# Maximum atomic spin moment and maximum gap near the Fermi level of point defects in crystals that contain aluminium

Below are the maximum atomic spin moment and maximum gap near the Fermi level for 11 point defects in crystals that contain aluminium. All values come from PBEsol calculations that I ran in GPAW.

<table>
<tr><th>crystal</th><th>crystal structure</th><th>defect</th><th>max. spin moment of an atom (μB)</th><th>max. gap near the Fermi level (eV)</th></tr>
<tr><td>AlSb</td><td>wurtzite</td><td>Ti-doped, cell of 36 atoms</td><td>0.7</td><td>0.5</td></tr>
<tr><td>Al6Te2Se3S</td><td>–</td><td>Sb-doped, sheet, cell of 36 atoms</td><td>0.2</td><td>1.2</td></tr>
<tr><td>ScAl4InN6</td><td>P3m1</td><td>N vacancy (site 5 of 6), cell of 35 atoms</td><td>0.1</td><td>1.2</td></tr>
<tr><td>Al5InN6</td><td>R3</td><td>Al vacancy (site 1 of 3), cell of 23 atoms</td><td>0.3</td><td>1.9</td></tr>
<tr><td>AlInO3</td><td>P6_3/mmc</td><td>Al vacancy, cell of 29 atoms</td><td>0.3</td><td>2.2</td></tr>
<tr><td>AlGaO3</td><td>Cm</td><td>Ga vacancy (6-fold site), cell of 29 atoms</td><td>0.3</td><td>3.1</td></tr>
<tr><td>AlN</td><td>wurtzite</td><td>12.5% C</td><td>0.2</td><td>3.2</td></tr>
<tr><td>Al3InO6</td><td>R3</td><td>In vacancy, cell of 39 atoms</td><td>0.3</td><td>3.6</td></tr>
<tr><td>TaNbAl2O8</td><td>Cm</td><td>Ge-doped, cell of 36 atoms</td><td>0.3</td><td>3.7</td></tr>
<tr><td>Al2SiO5</td><td>Cmcm</td><td>Al vacancy, cell of 47 atoms</td><td>0.4</td><td>5.0</td></tr>
<tr><td>Al2O3</td><td>R-3</td><td>Al vacancy (site 3 of 3), cell of 39 atoms</td><td>0.3</td><td>5.4</td></tr>
</table>

Maximum gap near the Fermi level and maximum atomic spin moment do not appear to be related in any obvious way here. No crystal in the table exceeds the Al vacancy in Al2O3 in maximum gap near the Fermi level (5.4 eV), and none falls below Ti-doped AlSb (0.5 eV). I split the table into the 6 crystals that contain oxygen and the remainder. The mean maximum gap near the Fermi level is 3.8 eV in the first group and 1.6 eV in the second.